## Survey of effective electron mass and band gap across crystals that contain fluorine

For 9 crystals that contain fluorine, the effective electron mass and band gap were calculated with r2SCAN using VASP 6.6.1, and the results are collected in the table below. Note on method: the structures were relaxed with PBEsol ahead of, and independently of, the calculations reported here.

| crystal | structure | electron mass (mₑ) | band gap (eV) |
|---|---|---|---|
| BaSrF4 | P4/mmm | 0.59 | 7.12 |
| Ca4Cl5F3 | P-43m | 1.31 | 5.77 |
| CaCdF4 | Cmmm | 0.57 | 5.22 |
| CaPbF4 | R-3m | 0.58 | 5.01 |
| MgPbF4 | P4/mmm | 0.89 | 4.08 |
| CaHgF4 | Cmmm | 0.61 | 3.08 |
| KNaMnF4 | I4mm | 0.56 | 1.81 |
| Sc2CF2 | P-3m1 | 0.65 | 1.26 |
| ScCuF4 | R-3m | 0.60 | 1.08 |

Of the crystals listed, BaSrF4 has the largest band gap, at 7.12 eV, and ScCuF4 the smallest band gap, at 1.08 eV. There is no evident trend linking the effective electron mass to the band gap across these entries.